Minimum direct gaps: values for crystals that contain selenium

Calculations with MN12-SX in VASP supplied the minimum direct gaps shown below for 9 crystals that contain selenium. The crystal structures had previously been relaxed with r2SCAN. The column of mean atomic mass is fixed by the formula of each crystal and is not a computed result.

```
crystal        structure  mean atomic mass (u)  minimum direct gap (eV)
Cd2HgSeS2           Imm2                  94.8                    1.081
Zn2CdTeSe2          P3m1                  88.1                    0.708
AlGaCu2Te2Se2         C2                  79.6                    1.554
MgZn2TeSe2          P3m1                  73.4                    1.444
ZnCd2SeS2           Imm2                  72.2                    2.008
Zn2BeTeSe2          P3m1                  70.9                    2.283
AlGaSe2           I4/mcm                  63.7                    1.289
AlPSe4               I-4                  62.3                    2.745
AlGaCu2Se2S2          C2                  55.7                    2.247
```

Crystals with a larger minimum direct gap tend to have a lower mean atomic mass, although the relation is not strict. The tendency does not hold for AlGaCu2Te2Se2 and AlGaSe2. With a minimum direct gap of 1.554 eV, AlGaCu2Te2Se2 exceeds AlGaSe2 (1.289 eV), while its mean atomic mass of 79.6 u is higher than the 63.7 u of AlGaSe2.